# Table of effective hole mass and minimum direct gap for crystals that contain selenium

For 11 crystals that contain selenium, we calculated the effective hole mass and minimum direct gap with r2SCAN, using VASP 6.6.1. The results are collected in the table. The crystal structures were relaxed beforehand with PBE, a different method from the one used for these calculations. The mean atomic mass in the table is not a result of the calculations. It follows directly from the chemical formula.

\begin{tabular}{lrrr}
\hline
crystal & mean atomic mass (u) & hole mass (mₑ) & minimum direct gap (eV) \\
\hline
Li6Se2ICl (P4/mmm) & 36 & 0.949 & 4.048 \\
Mn4TeSe3 (Pmm2) & 73 & 0.242 & 0.760 \\
CaTiSeO2 (P3m1) & 40 & 0.583 & 1.621 \\
Sn2Pb3SeS4 (Cm) & 107 & 0.105 & 0.300 \\
ScSnSe2I (I-4m2) & 90 & 0.287 & 0.875 \\
Ca4SeCI2 (C2/m) & 63 & 2.067 & 1.211 \\
LaTa2AlSe8 (C2) & 97 & 0.337 & 0.724 \\
Pb6Se5O (C2/m) & 138 & 0.179 & 0.671 \\
ZrPbSeO2 (P4/mmm) & 82 & 0.189 & 1.481 \\
GePb4Te2Se3 (Cm) & 139 & 0.229 & 0.670 \\
LuTa2BiSe8 (Cm) & 115 & 0.972 & 0.949 \\
\hline
\end{tabular}

On the whole, the effective hole mass rises with the minimum direct gap: where the minimum direct gap is larger, the effective hole mass is mostly larger too. Not every pair fits. Take ZrPbSeO2 (minimum direct gap 1.481 eV, effective hole mass 0.189 mₑ) and LaTa2AlSe8 (minimum direct gap 0.724 eV, effective hole mass 0.337 mₑ): ZrPbSeO2 has the larger minimum direct gap, yet its effective hole mass is smaller.